The following table contains the densities of states near the Fermi level of 15 crystals that contain gold. None of the values are measured. They were obtained from calculations with PBE in SIESTA. The crystal structures were relaxed beforehand with a different method, PBEsol. While the other quantities were calculated, the mean atomic mass is obtained simply from the formula.

```
crystal                mean atomic mass (u)  DOS within 0.2 eV of the Fermi level (states/eV per atom)
Au4Pd (C2/m)                          178.9                                                      0.313
ZrHfAu4 (C2/m)                        176.3                                                      0.504
YAuPb (half-Heusler)                  164.4                                                      0.073
LuAuSn (half-Heusler)                 163.5                                                      0.068
InAu2Sn (Pmn2_1)                      156.9                                                      0.370
AuBiTe4 (P2/m)                        152.7                                                      0.381
MnAu2 (I4/mmm)                        149.6                                                      0.298
AuPd3 (Cu3Au type)                    129.1                                                      1.218
AgAuSn8 (C222)                        125.5                                                      0.451
In3Ni2Au2Sn3 (P3m1)                   121.2                                                      0.328
MnAlAu2 (Heusler)                     119.0                                                      0.387
BeAu (P2_13)                          103.0                                                      0.261
ScAuP (P-62m)                          91.0                                                      0.879
CoAuSi2As2 (R3m)                       77.0                                                      0.587
Nb2CuAuSi4 (P-4m2)                     69.8                                                      0.174
```

For the crystals listed, the mean atomic mass and the density of states near the Fermi level appear to vary independently of each other. Of all the entries, LuAuSn shows the lowest density of states near the Fermi level and AuPd3 the highest, with values of 0.068 states/eV per atom and 1.218 states/eV per atom respectively.